I ran PET-OMAD-S calculations in UPET 0.3.1 for 12 crystals with the zinc-blende structure. The table gives their longitudinal speed of sound, Debye temperature and bulk modulus.

| crystal | longitudinal speed of sound (km/s) | elastic Debye temperature (K) | bulk modulus (GPa) |
|---|---|---|---|
| AgBr | 2.75 | 97 | 35.3 |
| CdSe | 3.54 | 178 | 51.1 |
| InN | 5.38 | 366 | 130.5 |
| ZnS | 5.34 | 349 | 75.8 |
| MgO | 8.14 | 614 | 118.3 |
| MgS | 6.18 | 346 | 55.8 |
| InSb | 3.75 | 207 | 48.6 |
| AlAs | 5.61 | 367 | 67.4 |
| AlSb | 4.52 | 282 | 47.5 |
| MgSe | 4.24 | 208 | 44.2 |
| SnC | 5.87 | 450 | 128.0 |
| MgTe | 3.72 | 162 | 40.3 |

The highest longitudinal speed of sound belongs to MgO, with 8.14 km/s. The lowest belongs to AgBr, with 2.75 km/s. Crystals with a higher longitudinal speed of sound mostly have a higher Debye temperature as well. It is a tendency, not a strict rule. Compare MgS with InN. MgS has the higher longitudinal speed of sound of the two, 6.18 km/s against 5.38 km/s. Its Debye temperature is still lower, 346 K against 366 K.